# Crystals of space group Amm2: Young's modulus and minimum optical phonon frequency

The values of Young's modulus and minimum optical phonon frequency in the table come from PET-OMat-S calculations in UPET on 18 crystals of space group Amm2.

\begin{tabular}{lrr}
\hline
crystal & Young's modulus (GPa) & min. optical phonon at Γ (cm⁻¹) \\
\hline
MnFeCoNi9 & 234.7 & 105.9 \\
CoPd3Ge2 & 100.3 & 62.3 \\
TiTaNbCo9 & 279.8 & 99.1 \\
Mn5Fe3Pt8 & 204.5 & 50.8 \\
TiCo4Ir2W & 338.0 & 103.0 \\
Co4Ir2WMo & 359.5 & 100.2 \\
TaW2MoC4 & 554.9 & 150.3 \\
NbVTe5 & 36.8 & 14.2 \\
ZrSiGe2 & 99.9 & 79.1 \\
TiAl4Mo & 150.8 & 172.6 \\
Ni2CuAg & 111.9 & 73.9 \\
Nb2VCN2 & 497.9 & 231.3 \\
Zr2CoAg & 68.6 & 93.1 \\
Co5Pd & 216.9 & 80.7 \\
ZrMoSi3Ge & 226.5 & 126.9 \\
TiTaMo4 & 170.1 & 123.7 \\
Ti3Nb2VN6 & 355.9 & 150.5 \\
Ga4In4SbAs7 & 71.1 & 43.5 \\
\hline
\end{tabular}

Nb2VCN2 shows the highest minimum optical phonon frequency in the table (231.3 cm⁻¹), while NbVTe5 shows the lowest (14.2 cm⁻¹). Where the minimum optical phonon frequency is higher, the Young's modulus is usually higher too. TiAl4Mo and Co4Ir2WMo run against this tendency: TiAl4Mo has the higher minimum optical phonon frequency of the two (172.6 cm⁻¹ against 100.2 cm⁻¹), yet its Young's modulus, 150.8 GPa, is lower than that of Co4Ir2WMo, 359.5 GPa.